Fermi velocities for a set of crystals of space group P4/mmm

Table entries give the Fermi velocities for 11 crystals of space group P4/mmm. These values come from PBE calculations carried out in GPAW 26.7.0 with local orbitals. The mean atomic mass is not a calculated result. It follows directly from the chemical formula.

| crystal | mean atomic mass (u) | mean Fermi velocity (×10⁵ m/s) |
|---|---|---|
| Zr2CuOs | 109.06 | 3.163 |
| Al2CoRh | 53.95 | 3.698 |
| MgTiCu2 | 49.82 | 3.774 |
| CoRuSi2 | 54.04 | 4.131 |
| Cd2TeS | 96.12 | 4.862 |
| Al3Co | 34.97 | 5.773 |
| Al2CoPt | 76.99 | 6.775 |
| HfNbC2 | 73.85 | 6.928 |
| NaBi | 115.98 | 9.706 |
| Al3Cu | 36.12 | 11.384 |
| InAu | 155.89 | 11.829 |

The Fermi velocity ranges from 3.163 ×10⁵ m/s for Zr2CuOs to 11.829 ×10⁵ m/s for InAu. In this table, the Fermi velocity and the mean atomic mass show no clear relation.